Films that contain platinum compared by electron affinity and mean nearest-neighbour distance

Here we look at 6 films that contain platinum. For each one, the electron affinity and mean nearest-neighbour distance were computed with PBE, using CP2K 2026.2, and the results are collected in the table.

| crystal | crystal structure | film | electron affinity (eV) | mean nearest-neighbour distance (Å) |
|---|---|---|---|---|
| K2PtBr6(111) | Fm-3m | 17.3 Å | 4.966 | 2.750 |
| Cs2PtI2Br4(110) | – | 8 Å, I at the surface | 4.695 | 2.848 |
| Cs2PtBr4Cl2(110) | – | 8 Å, Cl at the surface | 4.687 | 2.720 |
| PtSnS(001) | P2_13 | 9.2 Å | 4.627 | 2.436 |
| PtTe2(10-10) | CdI2 type | 3.5 Å | 4.207 | 2.686 |
| Cs2PtBr4F2(110) | – | 8 Å, F at the surface | 4.149 | 2.530 |

As a rough rule, crystals with a larger mean nearest-neighbour distance also tend to have a larger electron affinity. Not every pair follows this rule. Cs2PtI2Br4(110) has a larger mean nearest-neighbour distance than K2PtBr6(111) (2.848 Å against 2.750 Å), yet its electron affinity is smaller: 4.695 eV against 4.966 eV. Of all the crystals listed, Cs2PtI2Br4(110) has the largest mean nearest-neighbour distance and PtSnS(001) the smallest mean nearest-neighbour distance, with 2.848 Å and 2.436 Å.